**A table of bulk modulus, Debye temperature and volume per atom for crystals that contain zinc**

Using SevenNet with SevenNet-l3i5+D3(BJ), I calculated the bulk modulus, Debye temperature and volume per atom of 11 crystals that contain zinc, and these are the values. The mean atomic mass is taken from the formula and is not an output of the calculations.

| crystal | bulk modulus (GPa) | elastic Debye temperature (K) | volume per atom (Å³) | mean atomic mass (u) |
|---|---|---|---|---|
| MgZnGe2O6 (Pmc2_1) | 203 | 661.9 | 9.4 | 33.09 |
| Mg2ZnO3 (P2_1/m) | 161 | 677.9 | 9.5 | 27.00 |
| MgZnAlGa3O8 (R3m) | 177 | 586.5 | 10.3 | 32.42 |
| ZnCdC2O6 (R32) | 108 | 435.7 | 10.6 | 29.78 |
| LiZnN (P2_1/c) | 79 | 435.0 | 10.9 | 28.78 |
| Mg3ZnF8 (Immm) | 96 | 533.6 | 11.3 | 24.19 |
| MgZnF4 (I4_1md) | 99 | 473.4 | 11.5 | 27.61 |
| ZnGeN2 (R3m) | 169 | 514.7 | 11.7 | 41.51 |
| MgZn3F8 (Immm) | 102 | 420.2 | 11.8 | 31.04 |
| ScZnInO4 (R3m) | 145 | 435.3 | 12.8 | 41.31 |
| Zn2AlAgS2O2 (Fmm2) | 81 | 287.8 | 15.9 | 45.22 |

The Debye temperature and the bulk modulus tend to go together: a higher Debye temperature mostly comes with a higher bulk modulus. An exception to this tendency: Mg3ZnF8 has a Debye temperature of 533.6 K, above the 435.3 K of ScZnInO4, but its bulk modulus (96 GPa) is lower than that of ScZnInO4 (145 GPa). The bulk modulus ranges from 79 GPa for LiZnN to 203 GPa for MgZnGe2O6. I cannot tell from calculations of this kind whether all of these crystals can be made, and some exist only on paper.